Below you'll find band gap and density of 13 crystals of space group R3, as calculated with optB88-vdW in CP2K.

| crystal | band gap (eV) | density (g/cm³) |
|---|---|---|
| Al8AsP7 | 0.95 | 2.70 |
| CuAgTcCl6 | 0.00 | 4.03 |
| Zr3SeS5 | 0.70 | 4.09 |
| Li2TaNbS6 | 0.84 | 4.10 |
| InAgTcCl6 | 0.00 | 4.13 |
| SiGe | 0.00 | 4.14 |
| Sc3GaO6 | 4.24 | 4.39 |
| AgAuTcCl6 | 0.00 | 5.00 |
| Ti3Te5Se | 0.00 | 5.75 |
| GaInO3 | 1.28 | 6.42 |
| Hf3Te5Se | 0.00 | 7.47 |
| ZnHgSn2O6 | 0.54 | 7.69 |
| LuGaO3 | 2.81 | 7.96 |

For these crystals, knowing the band gap tells you little about the density. The highest density in the table belongs to LuGaO3 at 7.96 g/cm³, and the lowest to Al8AsP7 at 2.70 g/cm³. Averaged over the 4 crystals that contain oxygen, the density is 6.62 g/cm³, compared with 4.60 g/cm³ for the rest.